The table below lists the net spin moment per atom, degree of spin polarisation near the Fermi level and density of states near the Fermi level of 12 crystals that contain oxygen, all calculated with PBEsol in VASP.

| crystal | structure | net moment per atom (μB) | degree of spin polarisation (%) | DOS within 0.2 eV of the Fermi level (states/eV per atom) |
|---|---|---|---|---|
| ZnCoTeO | P3m1 | 0.603 | 78 | 0.716 |
| Y2Fe2S3O3 | P-4m2 | 0.401 | 60 | 0.644 |
| CaZrRu2O6 | R32 | 0.185 | 39 | 0.568 |
| HfVO4 | I-4m2 | 0.165 | 94 | 0.553 |
| MoO2 | I4_1/amd | 0.597 | 53 | 0.526 |
| SrTi3O6 | R32 | 0.198 | 85 | 0.519 |
| CoNiBi2O6 | P4mm | 0.142 | 47 | 0.489 |
| CoNiAs2O6 | P4mm | 0.128 | 38 | 0.431 |
| SrCaScReO6 | F-43m | 0.069 | 23 | 0.421 |
| Mn2ZnO6 | P-31m | 0.444 | 100 | 0.394 |
| La2TiGaO6 | P4/mmm | 0.069 | 40 | 0.342 |
| MnBiO3 | R3c | 0.800 | 98 | 0.137 |

For these crystals, the net spin moment per atom and the density of states near the Fermi level appear to vary independently of each other.